**Results for cadmium-doped crystals: change in volume per atom and distance to the site's neighbours**

This table contains 7 cadmium-doped crystals together with their change in volume per atom and distance to the site's neighbours. None of the values were taken from elsewhere, since I calculated all of them with r2SCAN in VASP.

\begin{tabular}{lrrrr}
\hline
crystal & crystal structure & defect & change in volume (\%) & mean distance to neighbours (Å) \\
\hline
Ni3Pb2S2 & R-3m & Cd-doped, cell of 28 atoms & -1.1 & 2.84 \\
ScAl3O6 & R3 & Cd-doped, cell of 40 atoms & 0.9 & 2.23 \\
In3SbAs2 & Cm & Cd-doped, cell of 24 atoms & -0.6 & 2.68 \\
Ga3InP4 & Amm2 & Cd-doped, cell of 32 atoms & -0.2 & 2.49 \\
GaInAs2 & Cm & Cd-doped, cell of 24 atoms & -0.5 & 2.61 \\
Si & diamond & Cd-doped, cell of 54 atoms & 0.9 & 2.52 \\
In4AsP3 & R3m & Cd-doped, cell of 32 atoms & -0.2 & 2.56 \\
\hline
\end{tabular}

At the top of the range for distance to the site's neighbours is Cd-doped Ni3Pb2S2 with 2.84 Å, and at the bottom is Cd-doped ScAl3O6 with 2.23 Å. As far as I can see, the distance to the site's neighbours tends to be smaller where the change in volume per atom is larger, with some exceptions. I noticed at least one case that does not fit. With 0.9 %, the change in volume per atom of Cd-doped Si is larger than the -0.2 % of Cd-doped Ga3InP4, but the distance to the site's neighbours of Cd-doped Si is larger, at 2.52 Å against 2.49 Å.